Below are 6 cobalt-doped crystals that contain ruthenium with their change in volume per atom, substitution energy and distance to the site's neighbours. All values were calculated with SevenNet-0 using SevenNet 0.13.0.

| crystal | crystal structure | defect | change in volume (%) | substitution energy (eV) | mean distance to neighbours (Å) |
|---|---|---|---|---|---|
| LaRu4P12 | Im-3 | Co-doped, cell of 34 atoms | −1.16 | 0.3 | 2.29 |
| Al4NiRu | R-3m | Co-doped, cell of 24 atoms | −1.49 | −0.1 | 2.44 |
| RuP2 | Pnnm | Co-doped, cell of 24 atoms | −1.51 | 0.1 | 2.26 |
| Ru | hcp | Co-doped, cell of 36 atoms | −0.51 | 0.5 | 2.66 |
| RuB2 | Pmmn | Co-doped, cell of 24 atoms | −1.55 | 0.2 | 2.14 |
| TiRu | CsCl type | Co-doped, cell of 32 atoms | −0.40 | 0.8 | 2.65 |

The highest substitution energy in the table belongs to Co-doped TiRu (0.8 eV), the lowest to Co-doped Al4NiRu (−0.1 eV). As a rule, a larger change in volume per atom goes with a higher substitution energy, though not in every case. The tendency fails for Co-doped Al4NiRu and Co-doped RuB2. Although Co-doped Al4NiRu has the larger change in volume per atom (−1.49 % against −1.55 %), its substitution energy is lower (−0.1 eV against 0.2 eV). All defects here are neutral. Energies are given for atom exchange with the pure elements.